**Table of mean nearest-neighbour distance, density and formation energy, crystals that contain zirconium**

This table holds calculated mean nearest-neighbour distance, density and formation energy for 10 crystals that contain zirconium. The calculations used SevenNet-0+D3(BJ) as implemented in SevenNet. Unlike the other columns, the mean atomic mass follows directly from the formula. The results do not establish that every crystal can be made. Some of them exist only on paper.

| crystal | mean nearest-neighbour distance (Å) | density (g/cm³) | formation energy (eV/atom) | mean atomic mass (u) |
|---|---|---|---|---|
| ZrGeO4 (Cmmm) | 1.9442 | 5.6 | -2.51 | 38 |
| Zr2HfSiO8 (Pmm2) | 2.0023 | 6.7 | -3.02 | 43 |
| MgZrO3 (R3c) | 2.0517 | 4.7 | -3.16 | 33 |
| KScZr2O6 (Amm2) | 2.1131 | 4.2 | -3.07 | 36 |
| LaY3Zr4O14 (R-3m) | 2.1536 | 5.5 | -3.52 | 45 |
| Ba2SrZr2Nb2O12 (R-3m) | 2.1704 | 5.5 | -3.07 | 49 |
| Ba3ZrTi2O9 (P-3m1) | 2.1750 | 6.1 | -3.26 | 50 |
| ZrTi3S7O (Cm) | 2.2283 | 3.4 | -1.52 | 40 |
| Ba3SrZr4O12 (Im-3m) | 2.2828 | 5.8 | -3.34 | 53 |
| ZrPtSe4 (P2/m) | 2.5687 | 7.6 | -0.81 | 100 |

Where the mean nearest-neighbour distance is larger, the mean atomic mass is usually higher too. MgZrO3 runs against this: its mean nearest-neighbour distance is larger than that of ZrGeO4 (2.0517 Å against 1.9442 Å), yet its mean atomic mass is lower (33 u against 38 u). KScZr2O6 and Zr2HfSiO8 also go against the tendency. The mean nearest-neighbour distance of KScZr2O6 is larger (2.1131 Å vs. 2.0023 Å), but its mean atomic mass (36 u) is lower than that of Zr2HfSiO8 (43 u).